Computed values of density, bulk modulus, Young's modulus and mean nearest-neighbour distance for crystals of space group P-4m2

The table below lists the density, bulk modulus, Young's modulus and mean nearest-neighbour distance of 6 crystals of space group P-4m2, all calculated with PBE+D3 in CP2K.

```
crystal  density (g/cm³)  bulk modulus (GPa)  Young's modulus (GPa)  mean nearest-neighbour distance (Å)
ZnSnN2             6.312               128.4                 168.55                               2.0756
AlBAs2             4.262                89.0                 153.68                               2.2275
In2SbP             5.149                49.6                  60.23                               2.6730
Cd2SeS             5.154                55.1                  41.54                               2.5794
CdHgI4             5.411                14.0                  14.18                               2.8441
CdHgBr4            5.202                15.3                  10.29                               2.6517
```

The Young's modulus is highest for ZnSnN2 (168.55 GPa) and lowest for CdHgBr4 (10.29 GPa). As a rule, though not without exceptions, the crystals whose bulk modulus is higher also have a higher Young's modulus. Not every pair follows this pattern. Compare Cd2SeS and In2SbP: Cd2SeS has the higher bulk modulus, 55.1 GPa to 49.6 GPa, and still its Young's modulus, 41.54 GPa, is lower than the 60.23 GPa of In2SbP.